Table of density and mean nearest-neighbour distance for crystals that contain gallium

The following 14 crystals that contain gallium are shown with density and mean nearest-neighbour distance. The calculations used SevenNet-l3i5+D3(BJ) and were run in SevenNet. The mean atomic mass is fixed by the formula. It is not an output of the calculations.

```
crystal             density (g/cm³)  mean atomic mass (u)  mean nearest-neighbour distance (Å)
AlGaO3 (Cmc2_1)                 4.8                 28.94                                 1.84
AlGaO3 (R-3)                    5.2                 28.94                                 1.89
Al4Ga3InN8 (P1)                 5.0                 34.00                                 1.92
ScGaO3 (P3m1)                   4.6                 32.54                                 1.93
LuAlGa2O6 (R3)                  7.1                 43.74                                 1.94
YGa2InO6 (R3)                   6.2                 43.92                                 2.05
YSc4GaN6 (P4mm)                 5.0                 35.21                                 2.18
AlGaAg2S4 (Aem2)                4.3                 55.09                                 2.30
Sr6GaN5 (P6_3/mcm)              4.5                 55.46                                 2.35
Al2GaP3 (Imm2)                  3.0                 36.10                                 2.35
Ga5AsP4 (R3m)                   4.4                 54.74                                 2.36
Ga2TeSe2 (P1)                   5.3                 85.00                                 2.45
Al2Ga3InAs6 (P31m)              4.8                 68.96                                 2.47
GaInSbAs (Pmm2)                 5.5                 95.31                                 2.62
```

Most pairs of crystals follow one pattern. The one with the higher mean atomic mass also has the larger mean nearest-neighbour distance. This does not hold for LuAlGa2O6 and YSc4GaN6. LuAlGa2O6 has the higher mean atomic mass of the two, 43.74 u against 35.21 u. Its mean nearest-neighbour distance of 1.94 Å is smaller than the 2.18 Å of YSc4GaN6. YGa2InO6 and Al2GaP3 break the tendency too. YGa2InO6 has the higher mean atomic mass, 43.92 u against 36.10 u. Yet its mean nearest-neighbour distance is smaller: 2.05 Å against 2.35 Å. Of these crystals, GaInSbAs has the largest mean nearest-neighbour distance, at 2.62 Å. AlGaO3 (Cmc2_1) has the smallest mean nearest-neighbour distance, at 1.84 Å.